Values of electron affinity, ionisation energy and minimum direct gap calculated for sheets that contain sulfur

The electron affinity, ionisation energy and minimum direct gap reported here for 7 sheets that contain sulfur are calculated values. They were obtained with VASP, using PBEsol+D3(BJ). Prior to these calculations, all structures had been relaxed with PBE+D3(BJ).

```
crystal,form,electron affinity (eV),ionisation energy (eV),minimum direct gap (eV)
SnS2,single layer,5.24,6.74,1.8
SnSeS,2 layers,5.35,6.15,1.0
In2SeS,2 layers,4.63,5.81,1.2
GaS,4 layers,4.05,5.69,1.8
Sb2S3,3 layers,5.24,5.55,0.3
Sb2TeSeS,3 layers,4.83,5.30,0.5
As4Se3S3,single layer,4.48,5.30,0.9
```

Where the ionisation energy is higher, the minimum direct gap is mostly larger too. An exception to this trend is SnSeS: its ionisation energy is higher than that of GaS (6.15 eV vs 5.69 eV), yet its minimum direct gap is smaller (1.0 eV vs 1.8 eV).